Density of states near the Fermi level and substitution energy in a set of point defects in crystals that contain titanium

The following table gives calculated values for the density of states near the Fermi level and substitution energy of 12 point defects in crystals that contain titanium. All values come from PBEsol calculations performed in VASP 6.6.1.

```
crystal      crystal structure                             defect  DOS within 0.4 eV of the Fermi level (states/eV per atom)  substitution energy (eV)
Ti3Al5Co4                   Pm         Hf-doped, cell of 24 atoms                                                      0.762                       0.2
TiNbAl5Cu               P4/mmm         Hf-doped, cell of 32 atoms                                                      0.708                       0.1
Ti2NbAl3                 P-3m1         Sn-doped, cell of 36 atoms                                                      0.665                       0.2
Ti8C5                     R-3m          O-doped, cell of 52 atoms                                                      0.477                      −4.2
Hf2Ti2NbN5                 R3m         Sb-doped, cell of 40 atoms                                                      0.377                       6.1
Ti3CN2                   P-3m1         Hf-doped, cell of 24 atoms                                                      0.361                       0.2
Zr3TiN4                 P4/mmm          C-doped, cell of 32 atoms                                                      0.359                       1.9
Hf2TiN3                 P2_1/m          O-doped, cell of 24 atoms                                                      0.357                      −1.1
Ti3TaSi8                    Cm         Hf-doped, cell of 24 atoms                                                      0.338                       0.1
Ti3Ta3Al2C4              P-3m1         Nb-doped, cell of 48 atoms                                                      0.308                       0.1
TiPtTeSe3                    –  As-doped, sheet, cell of 36 atoms                                                      0.231                       0.6
TiBe12                  I4/mmm         Mg-doped, cell of 52 atoms                                                      0.191                       2.4
```

Among the crystals in the table, Sb-doped Hf2Ti2NbN5 has the highest substitution energy, at 6.1 eV, while O-doped Ti8C5 has the lowest, at −4.2 eV. The substitution energy and the density of states near the Fermi level show no evident connection across these crystals. Defect energies are for neutral defects, with atoms exchanged with the pure elements.